Listed below are 13 crystals of space group P3m1 together with their density, formation energy and volume per atom, as calculated with PBEsol in VASP 6.6.1.

```
crystal     density (g/cm³)  formation energy (eV/atom)  volume per atom (Å³)
AlGa5Bi6                7.1                        0.08                 31.74
Hg6TeSe4S               7.9                       -0.17                 29.29
Si5Sn7                  4.8                        0.20                 27.94
Mg6TeSe4S               3.2                       -1.16                 26.61
Al6Sb3As2P              3.8                       -0.24                 25.57
Ge2SnPb2C               7.8                        0.74                 24.61
Al6SbAs2P3              3.2                       -0.40                 22.61
EuZnCdP2                6.3                       -0.66                 20.52
GeSn5C4                 6.5                        0.76                 18.34
MgHg3O4                 9.0                       -0.81                 15.88
SiSn3C4                 6.2                        0.76                 14.39
AlB2P3                  2.8                       -0.23                 14.16
HgSiN2                  8.7                        0.10                 12.29
```

Of the crystals in the table, AlGa5Bi6 has the largest volume per atom, at 31.74 Å³, and HgSiN2 the smallest, at 12.29 Å³. The formation energy does not follow the volume per atom in any recognisable way across this set. With a volume per atom of 14.39 Å³ for SiSn3C4 and 14.16 Å³ for AlB2P3, the two crystals are close in this respect, but their formation energy values of 0.76 eV/atom and -0.23 eV/atom are clearly apart.

A word of caution is in order. Such calculations do not establish that all of these crystals can be made, and some exist only on paper.